For this sheet I ran r2SCAN calculations in the unnamed code on 8 point defects in crystals that contain copper. The table gives the resulting density of states near the Fermi level, substitution energy and distance to the site's neighbours.

| crystal | crystal structure | defect | DOS within 0.4 eV of the Fermi level (states/eV per atom) | substitution energy (eV) | mean distance to neighbours (Å) |
|---|---|---|---|---|---|
| CaCuO2 | P4/mmm | S-doped, cell of 32 atoms | 0.2 | 3.137 | 2.0905 |
| Cu3AsS4 | I-42m | Si-doped, cell of 32 atoms | 0.3 | -2.123 | 2.1549 |
| Ba2CuO3 | Immm | F-doped, cell of 30 atoms | 0.1 | -1.781 | 2.3294 |
| CuSn3O4 | – | F-doped, sheet, cell of 32 atoms | 0.1 | -1.078 | 2.3725 |
| Cu | fcc | Ga-doped, cell of 27 atoms | 0.3 | -0.475 | 2.5513 |
| HfCu2P2 | P-3m1 | Sc-doped, cell of 30 atoms | 0.1 | -0.712 | 2.6685 |
| CuPt | R-3m | Ag-doped, cell of 32 atoms | 0.5 | 0.797 | 2.7029 |
| KCu4S3 | P4/mmm | Y-doped, cell of 32 atoms | 0.3 | -1.113 | 3.5596 |

The substitution energy ranges from -2.123 eV for Si-doped Cu3AsS4 up to 3.137 eV for S-doped CaCuO2. The substitution energy and the density of states near the Fermi level do not appear to be related in any clear way here.

Each defect is neutral, and any atom added or removed is exchanged with its pure element.